Computed volume per atom and density across crystals of three elements

For 12 crystals of three elements, the table gives volume per atom and density. The values come from PET-OMat-S calculations that I run in UPET 0.3.1. Unlike the other columns, the mean atomic mass follows directly from the formula.

| crystal | mean atomic mass (u) | volume per atom (Å³) | density (g/cm³) |
|---|---|---|---|
| Mg3CuO4 (Pm-3m) | 25 | 9.564 | 4.35 |
| GaAlN2 (P-6m2) | 31 | 10.745 | 4.82 |
| YAlN2 (P-6m2) | 36 | 14.153 | 4.22 |
| TaNb3O8 (C222) | 49 | 12.487 | 6.51 |
| Mg3V2As3 (R32) | 50 | 17.765 | 4.67 |
| SrMn2Si2 (P4mm) | 51 | 22.760 | 3.70 |
| VMo3P4 (Pmm2) | 58 | 14.194 | 6.77 |
| Al2GaAs3 (I-4m2) | 58 | 23.631 | 4.08 |
| Ga3As2N (Cc) | 62 | 18.868 | 5.47 |
| Ta2VP3 (P-6) | 84 | 17.063 | 8.20 |
| MgZn4Te5 (R3m) | 92 | 30.529 | 5.02 |
| Ag3Au3Sn2 (R-3m) | 144 | 19.888 | 12.02 |

As a rule, though not a strict one, a crystal with a higher mean atomic mass also has a larger volume per atom. Ta2VP3 and SrMn2Si2 go against this: Ta2VP3 has the higher mean atomic mass (84 u against 51 u), yet its volume per atom is smaller, 17.063 Å³ against 22.760 Å³. Of all the crystals here, MgZn4Te5 comes out with the largest volume per atom (30.529 Å³), while Mg3CuO4 has the smallest (9.564 Å³).